Using FLEUR MaX-R8.1 at the LDA level, we calculated the band gaps of 7 crystals with the zinc-blende structure that contain carbon. The table summarizes the results. Keep in mind where the structures come from. They were relaxed earlier with PBEsol. The mean atomic mass is listed for reference. It was not computed. It is fixed by the formula.

```
crystal  mean atomic mass (u)  band gap (eV)
SiC                        20            1.3
TiC                        30            0.3
GeC                        42            1.6
ZrC                        52            0.4
MoC                        54            0.0
HfC                        95            0.2
TaC                        96            0.0
```

Here is a series: TiC 0.3 eV, ZrC 0.4 eV, HfC 0.2 eV. Going down the group, the band gap goes up at some steps and down at others. The mean atomic mass and the band gap tend to move in opposite directions in this table. A crystal with a higher mean atomic mass will most often have a smaller band gap. A few may break the pattern. Not every pair follows the trend. For GeC the mean atomic mass is 42 u and the band gap is 1.6 eV. For SiC they are 20 u and 1.3 eV. So GeC has the higher mean atomic mass, but its band gap is larger.